### Results for crystals that contain silicon: volume per atom, Young's modulus, phonon-limited resistivity at 300 K and elastic constant C44

Below are the volume per atom, Young's modulus, phonon-limited resistivity at 300 K and elastic constant C44 for 6 crystals that contain silicon. I obtained every value from PBEsol calculations run in the unnamed code.

```
crystal   structure  volume per atom (Å³)  Young's modulus (GPa)  resistivity from phonons at 300 K (μΩ cm)  C44 (GPa)
Mo3Si         Pm-3n                  14.3                    357                                      12.95      119.8
NbWSi4       P4/mmm                  13.9                    400                                      15.79      207.5
ScPdSi        P-62m                  16.0                    187                                      34.74       88.9
CoMoSi4      P4/mmm                  12.5                    327                                      35.94      126.5
V3WSi2C2       P3m1                  11.5                    311                                      36.44      198.3
TaNi6Si4      P-6m2                  11.7                    226                                      40.80      108.2
```

- As far as I can see, the elastic constant C44 tends to follow the Young's modulus: where the Young's modulus is higher, the elastic constant C44 is usually higher too.
- I note an exception in Mo3Si compared with V3WSi2C2: its Young's modulus is higher (357 GPa versus 311 GPa), while its elastic constant C44 is lower (119.8 GPa versus 198.3 GPa).
- NbWSi4 comes out with the highest Young's modulus in the table, 400 GPa, while the lowest Young's modulus, 187 GPa, belongs to ScPdSi.